We calculated the effective electron mass and volume per atom of 9 crystals that contain sulfur. The method was PBE+D3(BJ), and the program was VASP 6.6.1. The column for mean atomic mass needs no calculation. The formula of each crystal determines it.

| crystal | electron mass (mₑ) | volume per atom (Å³) | mean atomic mass (u) |
|---|---|---|---|
| W3MoS8 (R3m) | 0.568 | 17.3 | 75 |
| W3MoSe5S3 (P3m1) | 0.640 | 18.9 | 95 |
| Zn8Se3S5 (P3m1) | 0.147 | 20.6 | 58 |
| As4Se3S3 (Cm) | 0.173 | 21.7 | 63 |
| ZrHfSn2Se2S6 (P3m1) | 0.558 | 23.0 | 71 |
| Ga4TeSe2S (R3m) | 0.121 | 24.9 | 75 |
| Sn5Se9S (P3m1) | 0.270 | 25.3 | 89 |
| AlGa3In4Se5S3 (Pm) | 0.135 | 25.8 | 74 |
| Ga4Te2SeS (P3m1) | 0.124 | 26.4 | 81 |

- Of all crystals listed, W3MoSe5S3 has the largest effective electron mass (0.640 mₑ). Ga4TeSe2S has the smallest effective electron mass (0.121 mₑ).
- Crystals with a larger volume per atom tend to have a smaller effective electron mass. The trend is not strict.
- The trend does not hold for ZrHfSn2Se2S6 and Zn8Se3S5. ZrHfSn2Se2S6 has a larger volume per atom than Zn8Se3S5 (23.0 Å³ and 20.6 Å³). Its effective electron mass of 0.558 mₑ is still larger than the 0.147 mₑ of Zn8Se3S5.